# Elastic constant C12 and longitudinal speed of sound of crystals of two elements

I calculated the elastic constant C12 and longitudinal speed of sound of 8 crystals of two elements with PET-OMat-S in UPET, and the results are in the table below.

| crystal | structure | C12 (GPa) | longitudinal speed of sound (km/s) |
|---|---|---|---|
| Al3Co2 | P-3m1 | 94.40 | 6.99 |
| MnRh | CsCl type | 93.77 | 5.24 |
| Ta2Cu | P4/mmm | 153.80 | 4.05 |
| Li4Pt | Im-3m | 21.79 | 3.73 |
| Hf3Ge | Pm-3n | 62.06 | 3.63 |
| MgTe | R3m | 27.59 | 3.58 |
| ThSb2 | P4/nmm | 66.03 | 3.54 |
| VAu3 | Cu3Au type | 116.25 | 3.00 |

Comparing the elastic constant C12 with the longitudinal speed of sound, there is no clear relation between them for this set of crystals.